# Computed density, mean nearest-neighbour distance and formation energy for crystals that contain aluminium

This table gives calculated density, mean nearest-neighbour distance and formation energy for 13 crystals that contain aluminium. The calculations used r2SCAN and were run in VASP 6.6.1. The mean atomic mass is set by the formula alone, not by the calculations.

| crystal | structure | density (g/cm³) | mean nearest-neighbour distance (Å) | mean atomic mass (u) | formation energy (eV/atom) |
|---|---|---|---|---|---|
| Al2Ga3InSb4As2 | C2 | 6.2 | 2.7168 | 84.6 | 0.062 |
| Cr3AlN | Pm-3m | 6.0 | 2.0575 | 39.4 | -0.156 |
| AlIn2Ni3 | P-3m1 | 8.5 | 2.5766 | 72.1 | -0.253 |
| Ta3Nb3Al4 | Amm2 | 9.1 | 2.5943 | 92.9 | -0.292 |
| Li8AlGa3Rh4 | P-43m | 5.6 | 2.5604 | 44.0 | -0.514 |
| Al4As3P | Amm2 | 3.4 | 2.4160 | 45.5 | -0.656 |
| Al3B3PN5 | P3m1 | 3.1 | 1.7033 | 17.9 | -0.822 |
| Hf5Al2C3 | R-3m | 10.4 | 2.4016 | 98.2 | -0.905 |
| Sc3AlN | Pm-3m | 3.4 | 2.3889 | 35.2 | -1.219 |
| ScAl2GaN4 | P-42m | 4.0 | 1.9381 | 28.1 | -1.388 |
| AlSn2BiO6 | Fm-3m | 7.5 | 2.1020 | 56.9 | -1.419 |
| Al2GaBiO6 | R3 | 7.0 | 1.9379 | 42.9 | -2.413 |
| YAl3F12 | Im-3m | 3.0 | 1.8076 | 24.9 | -3.955 |

Of all entries, Al2Ga3InSb4As2 has the largest mean nearest-neighbour distance (2.7168 Å) and Al3B3PN5 the smallest mean nearest-neighbour distance (1.7033 Å). There is a clear tendency here. Where the mean nearest-neighbour distance is larger, the mean atomic mass is usually higher too. AlIn2Ni3 and Hf5Al2C3 are an exception. AlIn2Ni3 has a larger mean nearest-neighbour distance than Hf5Al2C3 (2.5766 Å and 2.4016 Å), but a lower mean atomic mass (72.1 u and 98.2 u). Another exception is Li8AlGa3Rh4 compared with AlSn2BiO6. Its mean nearest-neighbour distance is larger, 2.5604 Å against 2.1020 Å. Its mean atomic mass, at 44.0 u, is nonetheless lower than that of AlSn2BiO6, at 56.9 u. Compare Ta3Nb3Al4 and Li8AlGa3Rh4. Their mean nearest-neighbour distance is nearly equal, 2.5943 Å and 2.5604 Å, while their mean atomic mass clearly differs, 92.9 u and 44.0 u.